Here we collect the elastic constant C11, density and elastic constant C12 of 11 crystals that contain sulfur. The values come from calculations with PBEsol, run in GPAW 26.7.0.

| crystal | structure | C11 (GPa) | density (g/cm³) | C12 (GPa) |
|---|---|---|---|---|
| Be2GaCuS4 | I-42m | 134.5 | 3.55 | 69.8 |
| LiGaS2 | R-3m | 153.7 | 3.59 | 44.2 |
| AlInS3 | R32 | 150.9 | 4.06 | 77.4 |
| WS3 | ReO3 type | 238.6 | 4.66 | 37.2 |
| Ge2SnS3 | P3m1 | 115.5 | 4.84 | 25.5 |
| Zn6TeSe3S2 | P3m1 | 107.0 | 5.14 | 49.0 |
| Zn2TeS | P-4m2 | 109.1 | 5.19 | 28.8 |
| Cd4TeSeS2 | P3m1 | 73.6 | 5.42 | 44.8 |
| Lu2ZnS4 | spinel | 110.6 | 5.91 | 59.7 |
| Ag4SO | P-43m | 70.6 | 6.35 | 69.0 |
| CdAg2S2 | P-3m1 | 91.4 | 6.81 | 87.2 |

Crystals with a higher elastic constant C11 mostly have a lower density. WS3 and Be2GaCuS4 go against this trend. WS3 has the higher elastic constant C11 of the two, 238.6 GPa against 134.5 GPa. Yet its density is higher: 4.66 g/cm³ against 3.55 g/cm³. The lowest density belongs to Be2GaCuS4 (3.55 g/cm³). The highest belongs to CdAg2S2 (6.81 g/cm³).